Here we have 11 crystals of four elements. Their elastic constant C13, mean nearest-neighbour distance and shear modulus were computed with r2SCAN, using the unnamed plane-wave code.

| crystal | C13 (GPa) | mean nearest-neighbour distance (Å) | shear modulus (GPa) |
|---|---|---|---|
| Li2CdSiS4 (I-4) | 38.2 | 2.26 | 19.1 |
| Cu2HgSiTe4 (I-42m) | 44.2 | 2.60 | 24.0 |
| Sr2AgSbO6 (I4/m) | 81.3 | 2.12 | 24.5 |
| ZnBeTeSe (P3m1) | 28.7 | 2.35 | 35.4 |
| V2MnCoSb2 (R3m) | 127.5 | 2.45 | 67.2 |
| Na2TaNbO6 (R3) | 78.4 | 2.00 | 67.3 |
| AlB2Sb2As (P3m1) | 34.2 | 2.24 | 67.3 |
| Li2NbBiO6 (R-3) | 98.7 | 1.97 | 84.5 |
| HfAl2W3C2 (P3m1) | 151.6 | 2.30 | 125.0 |
| TiAl2Mo3C2 (P3m1) | 130.8 | 2.27 | 127.4 |
| Ta2NbVC2 (P3m1) | 133.7 | 2.14 | 130.0 |

- There is a clear tendency in the table for a higher elastic constant C13 to come with a higher shear modulus.
- The tendency does not hold for Sr2AgSbO6 compared with AlB2Sb2As. Although the elastic constant C13 of Sr2AgSbO6 is higher, at 81.3 GPa against 34.2 GPa, its shear modulus of 24.5 GPa is lower than the 67.3 GPa of AlB2Sb2As.
- A further counterexample: Li2CdSiS4 has a higher elastic constant C13 than ZnBeTeSe, 38.2 GPa compared with 28.7 GPa, and still its shear modulus (19.1 GPa) is lower than that of ZnBeTeSe (35.4 GPa).